# Computed substitution energy, change in volume per atom and distance to the site's neighbours for silicon-doped crystals

Calculations with PBEsol in the unnamed code provided the substitution energy, change in volume per atom and distance to the site's neighbours of the 11 silicon-doped crystals listed here.

| crystal | crystal structure | defect | substitution energy (eV) | change in volume (%) | mean distance to neighbours (Å) |
|---|---|---|---|---|---|
| Ba2In2O5 | Ima2 | Si-doped, cell of 36 atoms | -2.18 | -2.876 | 1.9791 |
| AlIn3B2Sb6 | C222 | Si-doped, cell of 24 atoms | 0.34 | -2.585 | 2.0753 |
| Zn2AsHO5 | P-1 | Si-doped, cell of 36 atoms | -2.43 | -1.876 | 1.6420 |
| Zn2GeSnAs4 | I-4 | Si-doped, cell of 40 atoms | -0.06 | -1.730 | 2.3853 |
| ZnCu2GeS4 | I-42m | Si-doped, cell of 40 atoms | -0.82 | -0.692 | 2.1638 |
| NbAlRu2 | Heusler | Si-doped, cell of 32 atoms | 0.19 | -0.530 | 2.6246 |
| TaGe2 | P6_222 | Si-doped, cell of 27 atoms | -0.29 | -0.529 | 2.7457 |
| Ga4In2Sb3P3 | Pmm2 | Si-doped, cell of 24 atoms | 1.00 | -0.456 | 2.5886 |
| Al7AgPt5Ru2 | Cm | Si-doped, cell of 45 atoms | -0.07 | -0.378 | 2.8060 |
| In3AgP2Te2 | P-4m2 | Si-doped, cell of 32 atoms | 1.03 | 0.125 | 2.5558 |
| Cr23C6 | Fm-3m | Si-doped, cell of 29 atoms | 1.89 | 3.793 | 2.2479 |

The substitution energy ranges from -2.43 eV for Si-doped Zn2AsHO5 to 1.89 eV for Si-doped Cr23C6. The change in volume per atom and the substitution energy tend to rise together: a larger change in volume per atom usually comes with a higher substitution energy. Si-doped TaGe2 does not follow this tendency: its change in volume per atom is larger than that of Si-doped AlIn3B2Sb6 (-0.529 % compared with -2.585 %), yet its substitution energy is lower (-0.29 eV compared with 0.34 eV). Averaged over the 3 crystals that contain zinc, the substitution energy is -1.10 eV, compared with 0.24 eV for the rest. Only neutral defects are considered, and their energies assume exchange of atoms with the pure elements.